This table gathers calculated values of surface energy, work function and density of states near the Fermi level for 6 films that contain niobium. The calculations used PBEsol and were run in Quantum ESPRESSO.

| crystal | crystal structure | film | surface energy (J/m²) | work function (eV) | DOS within 0.2 eV of the Fermi level (states/eV per atom) |
|---|---|---|---|---|---|
| Zr3HfNbN5(010) | Imm2 | 6.8 Å | 1.611 | 2.43 | 0.372 |
| HfNbO4(100) | P-42_1m | 4.8 Å | 1.175 | 3.82 | 0.414 |
| Ti2Nb3CN4(010) | Immm | 6.5 Å | 1.611 | 3.14 | 0.426 |
| ZrTiNbN3(010) | Imm2 | 4.4 Å | 1.501 | 2.80 | 0.510 |
| NbAl2Ru3(010) | Cmmm | 6.4 Å | 2.441 | 4.70 | 0.534 |
| Nb2W(001) | Fmmm | 20.6 Å | 2.374 | 4.57 | 0.891 |

The work function and the density of states near the Fermi level broadly rise together: where the work function is larger, the density of states near the Fermi level is mostly higher. HfNbO4(100) and ZrTiNbN3(010) go against this trend: HfNbO4(100) has the larger work function of the two (3.82 eV against 2.80 eV), yet its density of states near the Fermi level is lower (0.414 states/eV per atom against 0.510 states/eV per atom). The mean density of states near the Fermi level comes to 0.436 states/eV per atom across the 3 crystals that contain nitrogen, and to 0.613 states/eV per atom across the others. The density of states near the Fermi level is highest for Nb2W(001) (0.891 states/eV per atom) and lowest for Zr3HfNbN5(010) (0.372 states/eV per atom).